## Computed mean nearest-neighbour distance and density of states near the Fermi level for crystals that contain silicon

This table gives calculated mean nearest-neighbour distance and density of states near the Fermi level for 9 crystals that contain silicon. The calculations used r2SCAN and were run in the unnamed plane-wave code.

```json
[
  {"crystal": "SiC", "structure": "Amm2", "mean nearest-neighbour distance (Å)": 1.8802, "DOS within 0.2 eV of the Fermi level (states/eV per atom)": 0.16},
  {"crystal": "Ti2SiC", "structure": "R-3m", "mean nearest-neighbour distance (Å)": 2.2634, "DOS within 0.2 eV of the Fermi level (states/eV per atom)": 0.45},
  {"crystal": "HfTiSi3Ge", "structure": "C2", "mean nearest-neighbour distance (Å)": 2.6055, "DOS within 0.2 eV of the Fermi level (states/eV per atom)": 0.33},
  {"crystal": "Pt3Si2", "structure": "P-3m1", "mean nearest-neighbour distance (Å)": 2.4572, "DOS within 0.2 eV of the Fermi level (states/eV per atom)": 0.35},
  {"crystal": "Ni6Si2Ge", "structure": "P-6", "mean nearest-neighbour distance (Å)": 2.3204, "DOS within 0.2 eV of the Fermi level (states/eV per atom)": 0.29},
  {"crystal": "Hf2SiC", "structure": "Pmmn", "mean nearest-neighbour distance (Å)": 2.3462, "DOS within 0.2 eV of the Fermi level (states/eV per atom)": 0.21},
  {"crystal": "V5Si", "structure": "Cmmm", "mean nearest-neighbour distance (Å)": 2.5364, "DOS within 0.2 eV of the Fermi level (states/eV per atom)": 0.84},
  {"crystal": "ThPt2Si2", "structure": "P4/nmm", "mean nearest-neighbour distance (Å)": 2.6098, "DOS within 0.2 eV of the Fermi level (states/eV per atom)": 0.30},
  {"crystal": "Zr2Si3Sn2C3", "structure": "R3m", "mean nearest-neighbour distance (Å)": 2.1303, "DOS within 0.2 eV of the Fermi level (states/eV per atom)": 0.44}
]
```

The mean nearest-neighbour distance and the density of states near the Fermi level of these crystals show no evident connection.